**Calculated mean nearest-neighbour distance and surface energy for films with (001) faces**

So what we're looking at is mean nearest-neighbour distance and surface energy for 9 films with (001) faces, all calculated with r2SCAN in the unnamed code.

```
crystal       crystal structure    film  mean nearest-neighbour distance (Å)  surface energy (J/m²)
WMo2Si6(001)               C222  13.2 Å                                 2.51                  2.056
Ti2AlO5(001)               Cmcm  19.3 Å                                 1.86                  1.626
SrHfO3(001)                Pnma  11.5 Å                                 2.11                  1.429
AlAu2(001)               I4/mmm  13.1 Å                                 2.73                  1.345
IrSnSe(001)              P2_1/c   8.9 Å                                 2.48                  1.048
SrSi2(001)               P4_332   6.5 Å                                 2.62                  0.920
Al5Ag(001)                 P2/m  20.8 Å                                 2.81                  0.898
La(001)                     fcc   7.7 Å                                 3.52                  0.700
AlAs(001)             rock salt   7.9 Å                                 2.57                  0.552
```

A crystal with a higher surface energy here usually has a smaller mean nearest-neighbour distance, though it isn't a strict rule. Not every crystal fits, though. WMo2Si6(001) has a surface energy of 2.056 J/m² against 1.429 J/m² for SrHfO3(001), but its mean nearest-neighbour distance, at 2.51 Å, is larger than the 2.11 Å of SrHfO3(001).

We can write down one more exception with AlAu2(001) and AlAs(001). The surface energy is higher for AlAu2(001), 1.345 J/m² compared with 0.552 J/m² for AlAs(001). For mean nearest-neighbour distance, though, the value of AlAu2(001), 2.73 Å, is larger than the value of AlAs(001), 2.57 Å. Among these crystals, WMo2Si6(001) has the highest surface energy, 2.056 J/m², while AlAs(001) has the lowest, 0.552 J/m².